Calculated band gap and effective electron mass for crystals that contain oxygen

The table below lists the band gap and effective electron mass of 16 crystals that contain oxygen, all calculated with LDA in VASP.

```
crystal        structure  band gap (eV)  electron mass (mₑ)
Ba2SrSn3O9         P-3m1            1.3                 0.2
BaSrHfSnO6        P4/mmm            2.3                 0.4
HfSiGeSnO8           P-1            2.3                 0.4
SrTi2PbO6         P4/mmm            1.9                 0.6
BAsO4                I-4            4.5                 0.7
Mg2SO              I-42d            1.1                 0.3
K2TaSbO6          P4/mmm            0.9                 0.3
HfTiGe2O6          Fm-3m            1.8                 0.3
CaLiHfNbO6         F-43m            2.5                 0.5
ScTaGe2O6          Fm-3m            1.7                 0.3
ZrTiO4              Pmmn            2.2                 0.9
Ba2LiLaTi4O12     I4/mmm            1.8                 0.6
ScAlGa2O6             Cm            3.5                 0.4
ZrGeO4             I-4m2            3.2                 0.6
KCaHfNbO6          F-43m            2.5                 0.5
Mg2ZrHfO6         P4/mmm            0.7                 0.2
```

There is a rough trend. A larger effective electron mass usually comes with a larger band gap. Compare ZrTiO4 and ScAlGa2O6: ZrTiO4 has an effective electron mass of 0.9 mₑ and ScAlGa2O6 one of 0.4 mₑ, so ZrTiO4 has the larger effective electron mass. Its band gap is smaller, though: 2.2 eV for ZrTiO4, 3.5 eV for ScAlGa2O6. BAsO4 has the largest band gap in the table at 4.5 eV, and Mg2ZrHfO6 the smallest at 0.7 eV.

With LDA, calculated band gaps are typically on the small side compared with measurement.